**Electron affinity, minimum direct gap and ionisation energy of films with (010) faces**

For 17 films with (010) faces, the electron affinity, minimum direct gap and ionisation energy were calculated with HSE06 in VASP 6.6.1 and are given in the table. The calculations were based on structures previously relaxed with PBEsol.

```
crystal          crystal structure                     film  electron affinity (eV)  minimum direct gap (eV)  ionisation energy (eV)
Mg5Se2S3(010)                   Cm                    4.1 Å                   2.932                    4.340                     7.3
Cd2SnO4(010)                     –  10 Å, Cd at the surface                   4.829                    2.081                     6.9
ZrTiO4(010)                   P2/c                   11.0 Å                   2.416                    4.381                     6.8
ZnGeN2(010)                 Pna2_1                    6.4 Å                   3.938                    2.934                     6.8
La2ScInO6(010)              P2_1/c                    8.5 Å                   2.416                    4.065                     6.5
LaYSc2O6(010)                   Cm                    3.5 Å                   1.907                    4.266                     6.1
Al5InP6(010)                    Cm                   11.7 Å                   4.228                    2.366                     6.1
AlGa2In2P5(010)               Imm2                    4.0 Å                   3.343                    2.492                     5.8
LiAg2Br3(010)                 Cmmm                    8.4 Å                   3.489                    4.203                     5.8
CuAgS(010)                    Cmcm                   13.5 Å                   4.349                    1.707                     5.5
AgBiO2(010)                   C2/m                    5.3 Å                   3.146                    2.193                     5.3
In2IBr(010)                   Amm2                    9.3 Å                   3.366                    1.861                     5.2
Sb4Te5Se(010)                 C2/m                    8.5 Å                   3.995                    1.201                     5.1
Ge2TeS(010)                     Cm                    6.0 Å                   4.043                    1.019                     5.0
GeSnTeSe(010)                  R3m                    8.4 Å                   3.874                    1.104                     4.9
SiGe3(010)                    Imm2         19.6 Å, H-capped                   3.679                    0.902                     4.6
CaAgSb(010)                   Pnma                    9.1 Å                   3.006                    0.869                     3.9
```

Crystals with a higher ionisation energy tend to have a larger minimum direct gap as well. Cd2SnO4(010) does not follow this tendency. Compared with LiAg2Br3(010), it has the higher ionisation energy (6.9 eV against 5.8 eV), but the smaller minimum direct gap (2.081 eV against 4.203 eV). Crystals that contain tellurium, 3 in number, have a mean minimum direct gap of 1.108 eV. For the others the mean is 2.761 eV.